Crystals of space group Cm that contain sulfur: calculated volume per atom and effective electron mass

For 6 crystals of space group Cm that contain sulfur, the volume per atom and effective electron mass given below were computed with VASP 6.6.1 at the r2SCAN+D3(BJ) level. These results do not show that every crystal considered can be synthesised. Several of the structures are hypothetical.

| crystal | volume per atom (Å³) | electron mass (mₑ) |
|---|---|---|
| Bi5SbTe8S | 33.805 | 0.16 |
| BiSbS3 | 25.217 | 0.29 |
| Sb4Te4SeS | 30.129 | 0.14 |
| Zr2HfSnS8 | 22.760 | 0.58 |
| Bi3SbS6 | 25.791 | 0.28 |
| WMoSe2S2 | 19.245 | 0.57 |

A larger effective electron mass is, for the most part, accompanied by a smaller volume per atom. A counterexample is given by Bi5SbTe8S and Sb4Te4SeS. With an effective electron mass of 0.16 mₑ, Bi5SbTe8S exceeds Sb4Te4SeS (0.14 mₑ) in this respect, but its volume per atom, 33.805 Å³, is larger than the 30.129 Å³ found for Sb4Te4SeS. The largest volume per atom in the table, 33.805 Å³, belongs to Bi5SbTe8S, and the smallest, 19.245 Å³, to WMoSe2S2.